# Summary of distance to the site's neighbours, density of states near the Fermi level and change in volume per atom for point defects in crystals that contain tantalum

This table holds calculated distance to the site's neighbours, density of states near the Fermi level and change in volume per atom for 11 point defects in crystals that contain tantalum, obtained with r2SCAN+SOC in the unnamed plane-wave code.

| crystal | crystal structure | defect | mean distance to neighbours (Å) | DOS within 0.4 eV of the Fermi level (states/eV per atom) | change in volume (%) |
|---|---|---|---|---|---|
| TaMoN | P4/nmm | 12.5% As | 2.43 | 0.25 | 5.311 |
| TaAl3 | I4/mmm | V-doped, cell of 36 atoms | 2.78 | 0.17 | -0.750 |
| Mg2TaPt3 | P4/mmm | Zn-doped, cell of 24 atoms | 2.78 | 0.41 | -0.824 |
| TaC | rock salt | Ti-doped, cell of 54 atoms | 2.23 | 0.28 | -0.234 |
| TaN | WC type | W-doped, −2.4% biaxial strain in the (0001) plane, cell of 36 atoms | 2.18 | 0.07 | -0.174 |
| Ta2Si | I4/mcm | 25% Sn | 2.74 | 0.49 | 5.307 |
| Zr3TaC4 | Pm-3m | Nb-doped, cell of 32 atoms | 2.27 | 0.23 | -0.959 |
| TaBe2 | cubic Laves | Mo-doped, cell of 24 atoms | 2.70 | 0.53 | -1.092 |
| TiTaAl2 | P4/mmm | Ga-doped, cell of 32 atoms | 2.84 | 0.55 | -0.193 |
| Ta | bcc | 3.12% Y | 2.96 | 1.29 | 1.123 |
| TaV2 | cubic Laves | W-doped, cell of 24 atoms | 2.95 | 1.17 | -0.734 |

For distance to the site's neighbours, the extremes were Ta with 3.12% Y at 2.96 Å and W-doped TaN at 2.18 Å. Where the distance to the site's neighbours was larger, the density of states near the Fermi level was usually higher too. One exception was V-doped TaAl3: its distance to the site's neighbours was larger than that of Ti-doped TaC (2.78 Å against 2.23 Å), yet its density of states near the Fermi level was lower (0.17 states/eV per atom against 0.28 states/eV per atom).